For this report I calculated the formation energy and effective hole mass of 6 crystals that contain tin, using optB86b-vdW in VASP 6.6.1, and the results are gathered in the table below.

```
crystal	formation energy (eV/atom)	hole mass (mₑ)
TiSnF6 (Fm-3m)	-3.0623	0.640
Si2GeSnO8 (P2/m)	-2.2734	1.334
TiSnCl6 (Fm-3m)	-1.4027	0.341
TiSnBr6 (Fm-3m)	-1.1373	0.313
Sn4TeSeS2 (Pm)	-0.4834	0.557
Be2SiSnP4 (I-4)	-0.3222	0.266
```

On the whole, crystals with a larger effective hole mass have a lower formation energy, although the pattern is not perfect. Si2GeSnO8 goes against this. Its effective hole mass is larger than that of TiSnF6 (1.334 mₑ against 0.640 mₑ), yet its formation energy is higher (-2.2734 eV/atom against -3.0623 eV/atom). Going down the group in the series TiSnF6 0.640 mₑ, TiSnCl6 0.341 mₑ, TiSnBr6 0.313 mₑ, the effective hole mass goes down at every step. The effective hole mass is largest for Si2GeSnO8, at 1.334 mₑ, and smallest for Be2SiSnP4, at 0.266 mₑ.